# Table of transverse speed of sound, Poisson's ratio and elastic constant C11: crystals that contain zirconium

The table lists transverse speed of sound, Poisson's ratio and elastic constant C11 for 12 crystals that contain zirconium, calculated with SevenNet-0 in SevenNet. The column of mean atomic mass follows directly from each formula.

\begin{tabular}{lrrrr}
\hline
crystal & transverse speed of sound (km/s) & Poisson's ratio & mean atomic mass (u) & C11 (GPa) \\
\hline
ZrMn2 (cubic Laves) & 1.5 & 0.453 & 67.03 & 203.5 \\
ZrRu (CsCl type) & 1.7 & 0.430 & 96.15 & 215.2 \\
Zr3Ga2Cu4 (P-62m) & 2.1 & 0.377 & 74.14 & 161.3 \\
ZrWN2 (P3m1) & 2.9 & 0.360 & 75.77 & 428.1 \\
Zr4Hf2P5C (P3m1) & 3.1 & 0.296 & 74.06 & 226.0 \\
Sr2ZrSnO6 (P4mm) & 3.2 & 0.323 & 48.12 & 282.5 \\
Zr3MoN4 (P-6m2) & 3.2 & 0.353 & 53.21 & 321.2 \\
Zr2HfN3 (P-3m1) & 3.3 & 0.337 & 67.16 & 392.5 \\
Zr3Nb2N5 (R-3m) & 3.4 & 0.366 & 52.95 & 390.6 \\
ZrHfGe2O8 (I-4) & 3.4 & 0.331 & 45.25 & 365.5 \\
Zr2Cr2SiC3 (P3m1) & 3.7 & 0.329 & 43.82 & 303.4 \\
ZrGe2O6 (P-31m) & 4.2 & 0.286 & 36.94 & 348.6 \\
\hline
\end{tabular}

A higher transverse speed of sound tends to go with a lower mean atomic mass. Against this tendency, the transverse speed of sound of ZrWN2 exceeds that of ZrMn2 (2.9 km/s against 1.5 km/s), while its mean atomic mass is higher: 75.77 u against 67.03 u. Mean transverse speed of sound: 3.6 km/s for the 3 crystals that contain oxygen, 2.8 km/s for the rest.